For 7 crystals that contain silicon I ran rev-vdW-DF2 calculations in CP2K 2026.2. The table gives the resulting Fermi velocities. All structures had been relaxed with r2SCAN first. The mean atomic mass follows from the formula alone.

```
crystal,structure,mean atomic mass (u),mean Fermi velocity (×10⁵ m/s)
ZrTiSiGe,Pmmm,60,3.7
HfTiSiC,R3m,67,4.7
ZrNbSiGe,Pmmm,71,5.3
HfNbSiC,R3m,78,3.3
ZrHfSiGe,Pmmm,93,4.4
ZrTaSiGe,Pmmm,93,6.0
Hf2SiC,Imm2,99,3.3
```

Averaged over the 4 crystals that contain germanium, the Fermi velocity is 4.8 ×10⁵ m/s. For the others it is 3.8 ×10⁵ m/s. I find no clear relation between the mean atomic mass and the Fermi velocity in this table.